Crystals that contain hafnium: transverse speed of sound, Young's modulus and volume per atom

Below are 9 crystals that contain hafnium. We calculated their transverse speed of sound, Young's modulus and volume per atom with PBEsol, using Quantum ESPRESSO.

```
crystal     structure  transverse speed of sound (km/s)  Young's modulus (GPa)  volume per atom (Å³)
HfGeO4           Cmmm                             3.795                  293.5                10.985
Hf3PbB          Pm-3m                             2.352                  183.1                19.091
HfTi2CN2       I4/mmm                             4.849                  478.3                10.356
HfSnO3            R3m                             2.650                  148.7                14.200
ZrHfC2         P4/mmm                             4.306                  436.3                12.479
Zr2HfN3         P-3m1                             4.162                  414.0                11.652
HfNiRuSi2       I-4m2                             3.205                  247.4                14.115
HfZn3      Cu3Au type                             2.248                  131.9                15.635
HfIr3      Cu3Au type                             2.857                  430.3                15.072
```

Crystals with a higher transverse speed of sound tend to have a higher Young's modulus as well. Take HfGeO4 and HfIr3. The transverse speed of sound of HfGeO4 is higher (3.795 km/s vs. 2.857 km/s), but its Young's modulus is lower (293.5 GPa vs. 430.3 GPa). This goes against the trend.